## Results for point defects in crystals that contain gallium: maximum atomic spin moment and maximum gap near the Fermi level

This table holds calculated values of the maximum atomic spin moment and maximum gap near the Fermi level for 8 point defects in crystals that contain gallium, obtained with HSE03 in VASP. For the structures, we rely on a prior relaxation with PBE.

| crystal | crystal structure | defect | max. spin moment of an atom (μB) | max. gap near the Fermi level (eV) |
|---|---|---|---|---|
| AlGa2P3 | P3m1 | P vacancy (site 4 of 6), cell of 35 atoms | 0.129 | 0.860 |
| Ga3InN4 | P3m1 | N vacancy (site 1 of 4), cell of 31 atoms | 0.103 | 1.875 |
| AlGa3S6 | Cm | Ga vacancy (site 3 of 3), cell of 29 atoms | 0.307 | 1.117 |
| GaP | wurtzite | Ga vacancy, cell of 35 atoms | 0.271 | 1.163 |
| Ga4In2SeS5 | – | Cd-doped, sheet, cell of 36 atoms | 0.183 | 1.443 |
| Al3Ga4As7 | Cm | Al-on-As antisite (site 3 of 7), cell of 42 atoms | 0.130 | 0.735 |
| GaTe | – | Ga vacancy (site 3 of 3), sheet, cell of 35 atoms | 0.254 | 1.025 |
| GaS | – | 12.5% As, sheet | 0.254 | 1.780 |

The maximum atomic spin moment is largest for the Ga vacancy in AlGa3S6, at 0.307 μB, and smallest for the N vacancy in Ga3InN4, at 0.103 μB. In this table, the maximum gap near the Fermi level does not follow the maximum atomic spin moment in any clear way. Of the crystals in the table, 3 contain sulfur. Their mean maximum atomic spin moment is 0.248 μB, that of the others 0.177 μB.